Longitudinal speed of sound and shear modulus in crystals that contain tellurium

The table holds the longitudinal speed of sound and shear modulus of 14 crystals that contain tellurium. All values are my own calculations with PET-OMat-S, run in UPET.

```
crystal             longitudinal speed of sound (km/s)  shear modulus (GPa)
Na6SbPTe8 (Amm2)                                 2.369                 5.46
TlSbTe2 (R-3m)                                   2.561                12.97
Te5Se3 (I4/mmm)                                  3.480                13.35
Mn3ZnTe4 (P-43m)                                 3.472                13.55
Ge2Sn2TeSe3 (Cm)                                 2.969                14.46
Hg4TeS3 (P-43m)                                  2.955                14.70
CdHg5Te6 (Pm)                                    2.798                15.78
Ag4TeSe3S2 (Cm)                                  3.386                16.82
CdPb3Te3Se (Pmmm)                                2.947                19.17
ScTlTe2 (R-3m)                                   3.068                21.47
Zn4Be2Te2Se3S (Cm)                               4.373                28.67
ThSbTe (P4/nmm)                                  3.612                34.13
Ir3TeSe5 (Cm)                                    3.931                44.92
Hf5TiTe6 (P-62m)                                 4.299                64.00
```

On the whole, the longitudinal speed of sound is higher where the shear modulus is higher. Compare CdPb3Te3Se with Te5Se3: the first has the higher shear modulus (19.17 GPa against 13.35 GPa) and still the lower longitudinal speed of sound (2.947 km/s against 3.480 km/s). In this set the shear modulus is lowest for Na6SbPTe8 (5.46 GPa) and highest for Hf5TiTe6 (64.00 GPa).